### Computed density, maximum zone-centre phonon frequency without LO shift and mean nearest-neighbour distance, crystals of two elements

For 8 crystals of two elements, the table gives the density, maximum zone-centre phonon frequency without LO shift and mean nearest-neighbour distance as calculated with PET-OMAD-S in UPET 0.3.1. The mean atomic mass needs no calculation, since the formula fixes it.

```
crystal	structure	density (g/cm³)	max. phonon at Γ, no LO shift (cm⁻¹)	mean atomic mass (u)	mean nearest-neighbour distance (Å)
LaH2	fluorite	5.4	784.8	47	2.4216
SnTe2	Fd-3m	6.9	141.9	125	2.9697
ZrSe2	fluorite	6.0	155.1	83	2.8138
V2Mo	cubic Laves	7.9	444.0	66	2.5855
WB2	P6/mmm	13.1	853.5	68	1.9605
GeSn	Fmmm	7.0	203.0	96	2.6814
V2In	I4/mmm	7.7	277.4	72	2.6086
ZrAg2	I4/mmm	9.3	196.7	102	2.8665
```

The maximum zone-centre phonon frequency without LO shift ranges from 141.9 cm⁻¹ for SnTe2 to 853.5 cm⁻¹ for WB2. The table shows a tendency for mean nearest-neighbour distance to fall where maximum zone-centre phonon frequency without LO shift rises. One departure is seen for ZrAg2, whose maximum zone-centre phonon frequency without LO shift of 196.7 cm⁻¹ is higher than the 155.1 cm⁻¹ of ZrSe2, while its mean nearest-neighbour distance of 2.8665 Å is larger than the 2.8138 Å of ZrSe2.